This table holds calculated lattice parameter c and elastic constant C33 for 9 crystals of space group R-3. The calculations used r2SCAN+D3(BJ) as implemented in the unnamed code.

```
crystal  c (Å)  C33 (GPa)
CdAsSe3  20.41       29.7
CdPSe3   20.19       28.6
NaTaO3   15.44      106.3
NaNbO3   15.37      106.8
Lu2O3    15.36      177.6
MgSnO3   14.04      251.1
MgTiO3   13.81      288.2
MgGeO3   13.69      320.1
Al2O3    13.35      374.6
```

In most cases, the lattice parameter c is smaller where the elastic constant C33 is higher. CdAsSe3 runs against this: its elastic constant C33 is higher than that of CdPSe3 (29.7 GPa against 28.6 GPa), yet its lattice parameter c is larger (20.41 Å against 20.19 Å).